## Results for point defects in crystals that contain sulfur: distance to the site's neighbours and change in volume per atom

The following 11 point defects in crystals that contain sulfur were calculated with PBEsol in VASP 6.6.1, and the table gives their distance to the site's neighbours and change in volume per atom.

| crystal | crystal structure | defect | mean distance to neighbours (Å) | change in volume (%) |
|---|---|---|---|---|
| Hf4S7O | P1 | 14.3% Cl | 2.6307 | 0.058 |
| Pt4TeSe4S3 | P3m1 | Br-doped, cell of 36 atoms | 2.6625 | 1.102 |
| SiSeS | P1 | 25% P | 2.2432 | −3.768 |
| YTlS2 | R-3m | 25% Sn | 2.6988 | −0.247 |
| Cd2SeS | R3m | As-doped, +0.5% biaxial strain in the (0001) plane, cell of 28 atoms | 2.5827 | 0.101 |
| Ni3S4 | Fd-3m | Mn-doped, cell of 28 atoms | 2.0846 | −0.357 |
| Zn3CdS4 | P3m1 | 12.5% Bi | 2.6976 | 5.291 |
| PbS2 | Ibam | 12.5% In, +1% biaxial strain in the (100) plane | 3.0191 | −0.695 |
| Ni3Pb2S2 | R-3m | Mg-doped, cell of 28 atoms | 2.3454 | 2.416 |
| HfSnSe2S2 | Cm | 25% Cl | 2.7416 | 1.930 |
| ZnS | wurtzite | 25% Ga | 2.4623 | 5.364 |

- At the upper end of the distance to the site's neighbours range is PbS2 with 12.5% In with 3.0191 Å. At the lower end is Mn-doped Ni3S4 with 2.0846 Å.
- Sorting the crystals by distance to the site's neighbours gives no systematic ordering of the change in volume per atom.
- YTlS2 with 25% Sn (distance to the site's neighbours 2.6988 Å) and Zn3CdS4 with 12.5% Bi (distance to the site's neighbours 2.6976 Å) are nearly matched in distance to the site's neighbours. Their changes in volume per atom, −0.247 % and 5.291 %, are not.